### Results on maximum zone-centre phonon frequency without LO shift, minimum optical phonon frequency and volume per atom for crystals of four elements

Below are the maximum zone-centre phonon frequency without LO shift, minimum optical phonon frequency and volume per atom of 8 crystals of four elements. All values come from SevenNet-0 calculations run in SevenNet.

```
crystal,structure,"max. phonon at Γ, no LO shift (cm⁻¹)",min. optical phonon at Γ (cm⁻¹),volume per atom (Å³)
Mn2HgTe2Se,P3m1,186.32,21.6,31.107
NdY2ClO4,P4/mmm,519.72,-80.9,17.958
Sr2LaTaO6,Pmm2,775.19,-59.0,17.882
NbSnPb2O6,Pmm2,762.00,-93.7,16.473
HfSnPb2O6,Pmm2,690.61,-55.3,14.407
Sr3ZrHf2O9,P-3m1,817.32,-115.9,14.396
SrNb2PbO6,P4/mmm,597.25,-28.3,13.719
TiFeCoNi,P4mm,260.53,168.6,12.271
```

Here, minimum optical phonon frequency seems unrelated to volume per atom.

As a reminder for reading the phonon table: a negative entry marks an imaginary frequency, which shows that the structure is not stable in this form. Calculations of this kind do not show whether all of these crystals can be made, and some exist only on paper.